Listed here are 10 films with (110) faces with their work function and maximum atomic spin moment. I obtained every value from PBE calculations run in VASP. I took the structures from an earlier relaxation at the PBEsol level.

```
crystal,crystal structure,film,work function (eV),max. spin moment of an atom (μB)
BeCoNiGe(110),F-43m,7.7 Å,4.872,0.000
CoNiPt2(110),Pmmm,6.4 Å,5.231,2.004
FeCo(110),CsCl type,11.9 Å,4.850,2.836
MnPtAs(110),half-Heusler,10.5 Å,4.566,3.893
FeCo2Si(110),Heusler,7.8 Å,4.833,2.907
Fe(110),bcc,5.9 Å,4.876,2.579
Mn2CoAu(110),P4/mmm,4.2 Å,4.511,3.586
NbVO4(110),I4_1md,9.4 Å,5.313,1.770
Ti3SeO5(110),–,"10 Å, Se at the surface",5.460,0.343
Fe3Co5Pt2(110),–,"10 Å, Pt at the surface",5.360,2.759
```

As a rule, a larger work function goes with a smaller maximum atomic spin moment here, with some exceptions. The tendency does not hold for Fe3Co5Pt2(110) and BeCoNiGe(110). Although Fe3Co5Pt2(110) has the larger work function, 5.360 eV compared with 4.872 eV, its maximum atomic spin moment of 2.759 μB is larger than the 0.000 μB of BeCoNiGe(110).